Here we collect minimum optical phonon frequency, lattice parameter a and linear thermal expansion coefficient at 300 K of 10 crystals with the half-Heusler structure, each value calculated with PET-OMAD-S using UPET.

```
crystal  min. optical phonon at Γ (cm⁻¹)   a (Å)  linear thermal expansion at 300 K (×10⁻⁶/K)
LiMgP                                305  5.9687                                           16
TiNiSi                               303  5.5218                                            8
AlCuRu                               223  5.6046                                           11
NbFeSb                               203  5.8923                                            9
TiPtGe                               199  5.9174                                            7
ScCuSn                               183  6.1475                                           13
ScNiBi                               175  6.1641                                           11
ScAuGe                               163  6.1973                                           10
YNiBi                                148  6.3911                                           12
YPtBi                                113  6.6466                                           11
```

The lattice parameter a and the minimum optical phonon frequency tend to move in opposite directions: a larger lattice parameter a usually comes with a lower minimum optical phonon frequency. Not every pair follows the pattern. For LiMgP and AlCuRu, the lattice parameters a are 5.9687 Å and 5.6046 Å, so LiMgP has the larger lattice parameter a, yet the minimum optical phonon frequencies are 305 cm⁻¹ and 223 cm⁻¹, and the minimum optical phonon frequency of LiMgP is the higher one.